# Comparing band gaps among crystals that contain oxygen

For 7 crystals that contain oxygen, we collect here the band gaps as calculated with PBEsol using SIESTA. The mean atomic mass in the table requires no calculation, since it follows from the formula.

\begin{tabular}{lrrr}
\hline
crystal & structure & band gap (eV) & mean atomic mass (u) \\
\hline
Nb2O5 & Pmmn & 1.9 & 38 \\
ZrHfSi2O8 & Pmm2 & 2.7 & 38 \\
HfRu2PbO6 & P4/mmm & 0.0 & 68 \\
SrMnO3 & C222\_1 & 0.5 & 38 \\
GaHO2 & Pnma & 3.5 & 26 \\
PdO2 & fluorite & 0.0 & 46 \\
TiNb2MoO8 & Cm & 0.0 & 38 \\
\hline
\end{tabular}

There is a general trend for the band gap to be smaller where the mean atomic mass is higher.